Calculations with SevenNet-0, carried out in SevenNet, provided the volume per atom and density of the 11 crystals of space group P-3m1 given in the table.

\begin{tabular}{lrr}
\hline
crystal & volume per atom (Å³) & density (g/cm³) \\
\hline
BaGa3Sn2 & 26.904 & 6.0 \\
Ba2TiVS6 & 23.156 & 4.1 \\
ZrHfIn2Si2 & 19.479 & 7.9 \\
CaNb2Pb3O9 & 15.447 & 7.1 \\
SrLa2Sn3O9 & 15.223 & 6.3 \\
Co2IrSi6 & 13.828 & 6.4 \\
In2O3 & 13.167 & 7.0 \\
Fe3Co2Pt & 12.275 & 10.8 \\
Zr2NbN3 & 11.897 & 7.4 \\
LaTiAl2O6 & 11.556 & 4.8 \\
ZnCu5O6 & 9.666 & 6.9 \\
\hline
\end{tabular}

When the crystals are compared by volume per atom, no consistent trend in the density is observed. Densities follow from the mean atomic mass and the volume per atom: the mass in u is divided by the volume in Å³, and the result is multiplied by 1.6605 to convert it to g/cm³.